**Values of formation energy and minimum direct gap for a set of crystals that contain lithium**

For 12 crystals that contain lithium, I calculated the formation energy and minimum direct gap with AM05 in SIESTA, and the results are in the table below. The mean atomic mass in the table is not a calculated result. It follows directly from the formula.

<table>
<tr><th>crystal</th><th>structure</th><th>mean atomic mass (u)</th><th>formation energy (eV/atom)</th><th>minimum direct gap (eV)</th></tr>
<tr><td>Li2TlCuO2</td><td>I4mm</td><td>52.30</td><td>−1.1578</td><td>0.944</td></tr>
<tr><td>LiBiF6</td><td>R-3</td><td>41.24</td><td>−2.1961</td><td>2.232</td></tr>
<tr><td>Li2HfMoO6</td><td>R3</td><td>38.43</td><td>−2.4922</td><td>3.114</td></tr>
<tr><td>CsLiCrO4</td><td>F-43m</td><td>36.55</td><td>−2.2152</td><td>3.046</td></tr>
<tr><td>Li3SbS4</td><td>I-43m</td><td>33.85</td><td>−0.7192</td><td>1.484</td></tr>
<tr><td>RbLi2CuO2</td><td>I4mm</td><td>32.48</td><td>−1.2511</td><td>3.027</td></tr>
<tr><td>Li2TiMoO6</td><td>R3</td><td>25.37</td><td>−2.4193</td><td>3.130</td></tr>
<tr><td>KLi2CuO2</td><td>I4mm</td><td>24.75</td><td>−1.2983</td><td>3.010</td></tr>
<tr><td>Li8SeS3</td><td>Pm-3m</td><td>19.22</td><td>−1.2939</td><td>3.096</td></tr>
<tr><td>Li2ClF</td><td>P4/mmm</td><td>17.08</td><td>−2.2860</td><td>6.593</td></tr>
<tr><td>LiHS</td><td>Pcca</td><td>13.34</td><td>−0.7831</td><td>3.358</td></tr>
<tr><td>LiHS</td><td>Ama2</td><td>13.34</td><td>−0.7830</td><td>3.367</td></tr>
</table>

Where the minimum direct gap is larger, the mean atomic mass tends to be lower. Li2HfMoO6 and KLi2CuO2 go the other way. The minimum direct gap is 3.114 eV for Li2HfMoO6 and 3.010 eV for KLi2CuO2, so larger for Li2HfMoO6, but the mean atomic mass of Li2HfMoO6 is higher, 38.43 u against 24.75 u.